Using LDA in CP2K, the minimum direct gap, mean nearest-neighbour distance and density were calculated for 12 crystals of space group Pmm2, and these values make up the table below.

| crystal | minimum direct gap (eV) | mean nearest-neighbour distance (Å) | density (g/cm³) |
|---|---|---|---|
| ZnSn3O4 | 1.623 | 2.088 | 6.053 |
| Si7Sn | 0.378 | 2.357 | 3.122 |
| Al2GaInN4 | 1.936 | 1.923 | 5.288 |
| AlGa5Sb5As | 0.174 | 2.584 | 5.454 |
| AlInSbAs | 0.267 | 2.562 | 5.062 |
| AlGa7Sb8 | 0.218 | 2.623 | 5.549 |
| Al2GaBP4 | 0.671 | 2.226 | 3.053 |
| B4SbAsP2 | 0.858 | 2.010 | 4.756 |
| SiGe7 | 0.623 | 2.397 | 5.177 |
| Al4Sb3P | 0.651 | 2.504 | 4.021 |
| Al3InN4 | 2.274 | 1.906 | 4.635 |
| Mg4Te3Se | 1.897 | 2.675 | 3.724 |

For these crystals, the minimum direct gap and the density vary without any clear connection to each other. The two ends of the range of density are ZnSn3O4, with the highest density of 6.053 g/cm³, and Al2GaBP4, with the lowest density of 3.053 g/cm³. Among the 3 crystals that contain phosphorus, the density averages 3.943 g/cm³, whereas the other crystals average 4.896 g/cm³.